### Comparing crystals that contain silicon by Fermi velocity and net spin moment per atom

Here are 10 crystals that contain silicon, each with its Fermi velocity and net spin moment per atom as calculated using PBEsol in SIESTA. Each structure had first been relaxed with PBE, a separate method from that used for the calculations themselves.

```
crystal,mean Fermi velocity (×10⁵ m/s),net moment per atom (μB)
CoNiSi2 (Pmm2),3.7,0.1
TiSi2 (fluorite),3.5,0.1
CoNiSi (half-Heusler),1.9,0.5
VFeCoSi (F-43m),2.0,0.5
VCo2Si (Heusler),1.9,0.7
CrCo2Si (Heusler),1.9,1.0
MnSi (P6_3/mmc),3.5,1.2
MnCo2Si (Heusler),5.1,1.2
MnSi (zinc blende),4.8,1.3
FeCo2Si (Heusler),2.8,1.4
```

If the table is split in two, the 3 crystals that contain manganese average 1.2 μB in net spin moment per atom, while the remaining ones average 0.6 μB. In this table, the Fermi velocity does not rise or fall in any consistent way with the net spin moment per atom.